Properties of crystals that contain phosphorus: volume per atom and Debye temperature

Calculations with MACE-MPA-0, performed in MACE, provide the volume per atom and Debye temperature of the 17 crystals that contain phosphorus shown below.

| crystal | structure | volume per atom (Å³) | elastic Debye temperature (K) |
|---|---|---|---|
| In4As3P | Pm | 28.870 | 234.04 |
| Y3Sb2P | Immm | 27.448 | 304.59 |
| Al2In2SbAs2P | P1 | 26.924 | 269.02 |
| Ga4InSbP4 | R3m | 23.710 | 312.78 |
| Ga5SbAs2P2 | R3m | 23.637 | 303.64 |
| Al5Ga3As7P | Cm | 23.131 | 347.38 |
| Al3Ga5As4P4 | R3m | 22.154 | 371.90 |
| Al2GaAsP2 | Cm | 21.584 | 420.80 |
| SrMgCuP2 | P3m1 | 21.416 | 354.89 |
| HgSiPN | P3m1 | 17.824 | 265.98 |
| Ge2PNO | Cc | 17.060 | 357.86 |
| LaYRu4P4 | C2/m | 16.471 | 398.37 |
| GaPd5P | P4/mmm | 15.154 | 324.63 |
| MgCuP | Pnma | 15.058 | 426.62 |
| B3SbAsP | P3m1 | 14.664 | 489.68 |
| VCrP2 | Imm2 | 12.732 | 619.80 |
| B5As2P3 | R3m | 12.561 | 694.58 |

At 694.58 K, B5As2P3 has the highest Debye temperature in the table, and In4As3P, at 234.04 K, has the lowest. Across the table, the Debye temperature is usually lower where the volume per atom is larger. The tendency does not hold for Al2GaAsP2 and GaPd5P: Al2GaAsP2 has the larger volume per atom of the two, 21.584 Å³ against 15.154 Å³, but its Debye temperature, 420.80 K, is higher than that of GaPd5P, 324.63 K. The 3 crystals that contain indium have a mean Debye temperature of 271.95 K, compared with 405.77 K for the rest.